The table gives density, maximum zone-centre phonon frequency without LO shift and minimum optical phonon frequency for 8 crystals that contain lutetium, calculated with PBE in the unnamed plane-wave code.

```
crystal    structure  density (g/cm³)  max. phonon at Γ, no LO shift (cm⁻¹)  min. optical phonon at Γ (cm⁻¹)
Lu2Si2O7        C2/m             6.07                                  1061                             87.7
La2LuYO6          Pm             7.06                                   532                             75.2
Lu2Fe3Si5       Ibam             7.60                                   439                             68.5
Lu3ScS4        Pm-3m             7.57                                   297                             66.9
LuClO         P4/nmm             6.37                                   572                             52.7
Lu2Ru3Si5       Ibam             8.22                                   459                            -65.1
LuYTi2O6      P4/mmm             6.49                                   722                           -126.8
Lu2Ge2O5       P-3m1             6.74                                   468                           -188.0
```

Where the density is higher, the maximum zone-centre phonon frequency without LO shift is mostly lower. Lu2Ru3Si5 and Lu3ScS4 go against this tendency. The density of Lu2Ru3Si5 is 8.22 g/cm³ and that of Lu3ScS4 is 7.57 g/cm³, but the maximum zone-centre phonon frequency without LO shift of Lu2Ru3Si5, 459 cm⁻¹, is higher than that of Lu3ScS4, 297 cm⁻¹. The density is highest for Lu2Ru3Si5 and lowest for Lu2Si2O7.

Phonon frequencies below zero in the table are imaginary ones. Their presence means the structure does not hold in this form.